### Crystals of space group P3m1: density and volume per atom

The 14 crystals of space group P3m1 in the table below were treated with PET-MAD-S 1.6 in UPET, and their calculated density and volume per atom are listed. It should be borne in mind that the mean atomic mass is determined by the formula and not by the calculations.

| crystal | density (g/cm³) | volume per atom (Å³) | mean atomic mass (u) |
|---|---|---|---|
| Al3InB2N6 | 4.274 | 9.8 | 25.1 |
| Ga2InB3N6 | 5.563 | 9.2 | 30.9 |
| SrAlSiH | 3.139 | 19.0 | 35.9 |
| B2SbP3 | 4.081 | 16.0 | 39.4 |
| GaAlP2 | 3.224 | 20.4 | 39.7 |
| CsRbHfF6 | 5.156 | 18.3 | 56.8 |
| HfSiC2 | 7.317 | 13.1 | 57.6 |
| Hf2TaSi3C6 | 7.513 | 12.8 | 57.9 |
| Al2GaSbAs2 | 4.375 | 25.0 | 65.9 |
| MgZnTeSe | 4.423 | 27.8 | 74.1 |
| SnPbSeS | 6.362 | 28.5 | 109.2 |
| NaPdPtSb | 8.998 | 20.6 | 111.6 |
| MgZn5Pb2Te8 | 5.627 | 33.0 | 111.7 |
| PdPtPbSb | 12.166 | 21.5 | 157.6 |

Of the crystals considered, MgZn5Pb2Te8 has the largest volume per atom, at 33.0 Å³, whereas Ga2InB3N6, at 9.2 Å³, has the smallest. Crystals with a larger volume per atom generally have a higher mean atomic mass as well.

This tendency is not without exceptions. SrAlSiH has a larger volume per atom than Hf2TaSi3C6 (19.0 Å³ against 12.8 Å³), yet its mean atomic mass is lower (35.9 u against 57.9 u). The 3 crystals that contain lead have a mean volume per atom of 27.7 Å³, compared with 17.5 Å³ for the remainder. The volume per atom of GaAlP2 (20.4 Å³) is close to that of NaPdPtSb (20.6 Å³), whereas their mean atomic masses differ appreciably (39.7 u and 111.6 u).